### Table of volume per atom, formation energy and density for crystals of space group Cmcm that contain ruthenium

The volume per atom, formation energy and density given here for 7 crystals of space group Cmcm that contain ruthenium are results of PET-OMat-S calculations carried out with UPET 0.3.1. The mean atomic mass is not a calculated result but follows from the formula.

```
crystal,mean atomic mass (u),volume per atom (Å³),formation energy (eV/atom),density (g/cm³)
Co6Ru,65,12.015,0.32,9.0
Al2Ru,52,14.024,-0.62,6.1
AlCoRu,62,13.019,-0.20,7.9
Ta3Ru,161,17.119,-0.20,15.6
CoRu,80,12.113,0.14,11.0
Nb3Ru,95,17.185,-0.13,9.2
RhRu2,102,13.850,0.00,12.2
```

Where the density is higher, the mean atomic mass is usually higher too. This does not hold for CoRu and Nb3Ru. The density of CoRu is higher, 11.0 g/cm³ against 9.2 g/cm³, while its mean atomic mass is lower, 80 u against 95 u. The lower density of Nb3Ru despite its heavier atoms follows from the volume per atom, which is 17.185 Å³ for Nb3Ru compared with 12.113 Å³ for CoRu. The extra volume more than offsets the extra mass. Ta3Ru has the highest density of the table, 15.6 g/cm³, and Al2Ru the lowest, 6.1 g/cm³.